Listed below are the effective hole mass and band gap of 6 crystals that contain germanium, as calculated with WC in PySCF. The geometries come from an earlier relaxation with PBEsol. The mean atomic mass is not a result of the calculations. It follows directly from the chemical formula. With WC, calculated band gaps usually come out smaller than measured values.

| crystal | hole mass (mₑ) | band gap (eV) | mean atomic mass (u) |
|---|---|---|---|
| Si3Ge (P3m1) | 0.2 | 0.43 | 39 |
| HfPtGe (half-Heusler) | 0.3 | 1.28 | 149 |
| ZrPtGe (half-Heusler) | 0.4 | 1.34 | 120 |
| GeC (P6_3mc) | 0.4 | 2.16 | 42 |
| Zn3SiGe2C3S3 (P31m) | 0.5 | 1.37 | 42 |
| Ge2Sn2TeSeS2 (P1) | 0.7 | 0.31 | 82 |

Of all entries, Ge2Sn2TeSeS2 has the largest effective hole mass (0.7 mₑ) and Si3Ge the smallest (0.2 mₑ). In this table, effective hole mass and mean atomic mass show no clear relation.